# Minimum direct gap, formation energy and volume per atom in a set of crystals that contain nickel

The table below lists minimum direct gap, formation energy and volume per atom for 8 crystals that contain nickel, calculated with rev-vdW-DF2 in VASP.

| crystal | structure | minimum direct gap (eV) | formation energy (eV/atom) | volume per atom (Å³) |
|---|---|---|---|---|
| NiO2 | CdI2 type | 0.960 | -0.860 | 9.840 |
| NiO2 | P-3m1 | 0.958 | -0.860 | 9.841 |
| NiPO3 | C2/m | 0.955 | -1.422 | 10.666 |
| NiPS3 | C2/m | 0.622 | -0.351 | 18.100 |
| NiPtO4 | P2/m | 0.433 | -0.711 | 10.876 |
| TiNiP2S6 | C2 | 0.392 | -0.601 | 19.049 |
| Ni2P2Se3S3 | R3 | 0.353 | -0.232 | 19.505 |
| NiPSe3 | R-3 | 0.256 | -0.121 | 20.910 |

The largest minimum direct gap in the table belongs to NiO2 (CdI2 type) (0.960 eV), the smallest to NiPSe3 (0.256 eV). There is a tendency for the minimum direct gap to go down as the volume per atom goes up, with some exceptions. For NiPS3 and NiPtO4 the order is different: NiPS3 has the larger volume per atom (18.100 Å³ versus 10.876 Å³), while its minimum direct gap (0.622 eV) is larger than that of NiPtO4 (0.433 eV). The volume per atom hardly separates NiPO3 (10.666 Å³) from NiPtO4 (10.876 Å³), while the minimum direct gap does: 0.955 eV compared with 0.433 eV. For the 4 entries that contain oxygen, the mean minimum direct gap is 0.827 eV. The remaining entries give 0.406 eV.